Listed are 9 crystals of space group R3m with their minimum optical phonon frequency and effective hole mass, as calculated with PBE in VASP 6.6.1.

```
crystal	min. optical phonon at Γ (cm⁻¹)	hole mass (mₑ)
Al2O3	220	0.773
MgAlGaO4	128	0.974
GeS	126	0.225
ScAgPBr	69	0.750
BeHgS2	58	0.343
Al7As5P2	42	0.275
Mg4CdS5	37	0.639
Mg2Cd2Te3Se	26	0.293
Cd5Se4S	25	0.168
```

Crystals with a larger effective hole mass mostly have a higher minimum optical phonon frequency. The trend does not hold for Mg4CdS5 and GeS. With 0.639 mₑ against 0.225 mₑ, the effective hole mass of Mg4CdS5 is larger, while its minimum optical phonon frequency, 37 cm⁻¹ against 126 cm⁻¹, is lower. Averaged over the 3 crystals that contain aluminium, the effective hole mass is 0.674 mₑ. For the rest it is 0.403 mₑ. MgAlGaO4 has the largest effective hole mass in the table, 0.974 mₑ. The smallest effective hole mass, 0.168 mₑ, belongs to Cd5Se4S.